## Calculated density of states near the Fermi level and Fermi velocity of crystals of two elements

The table below lists the density of states near the Fermi level and Fermi velocity of 6 crystals of two elements. All values were calculated with optB88-vdW in Quantum ESPRESSO 7.5. Before these calculations, the structures were relaxed with a different method, PBE.

```
crystal,structure,DOS within 0.2 eV of the Fermi level (states/eV per atom),mean Fermi velocity (×10⁵ m/s)
MoN,NiAs type,0.85,3.5
TaW,Cmme,0.69,5.8
NbW,Cmme,0.63,6.2
TiH2,fluorite,0.59,1.9
TiN,rock salt,0.43,6.9
NbN,NiAs type,0.20,4.5
```

No clear trend links the Fermi velocity to the density of states near the Fermi level in this table. The highest density of states near the Fermi level in the table belongs to MoN, with 0.85 states/eV per atom, and the lowest density of states near the Fermi level to NbN, with 0.20 states/eV per atom.